For 9 films with (010) faces I calculated the mean nearest-neighbour distance and surface energy with PET-OMat-S, using UPET 0.3.1. The results are in the table below.

\begin{tabular}{lrrrr}
\hline
crystal & crystal structure & film & mean nearest-neighbour distance (Å) & surface energy (J/m²) \\
\hline
WMo2C3(010) & Cm & 4.3 Å & 2.0763 & 3.528 \\
VNi2(010) & Immm & 7.1 Å & 2.4781 & 2.808 \\
VW2Si6(010) & Immm & 3.9 Å & 2.5092 & 2.231 \\
ZrTiSi2(010) & Pmc2\_1 & 10.3 Å & 2.5293 & 2.135 \\
Zr2HfAl3Ni3(010) & Amm2 & 5.9 Å & 2.5251 & 1.952 \\
Ru2AsP(010) & Pmc2\_1 & 12.9 Å & 2.2956 & 1.847 \\
Ni2SiGe(010) & Pmc2\_1 & 11.5 Å & 2.3046 & 1.798 \\
NbMn(010) & Cmmm & 13.4 Å & 2.5600 & 1.792 \\
Si6GeC(010) & Cm & 3.7 Å & 2.0640 & 0.994 \\
\hline
\end{tabular}

- In this set, mean nearest-neighbour distance and surface energy do not seem to be related in any clear way.
- Mean nearest-neighbour distance ranges from 2.0640 Å for Si6GeC(010) up to 2.5600 Å for NbMn(010).
- I would not tell WMo2C3(010) and Si6GeC(010) apart by mean nearest-neighbour distance (2.0763 Å and 2.0640 Å), but their surface energy values, 3.528 J/m² and 0.994 J/m², differ clearly.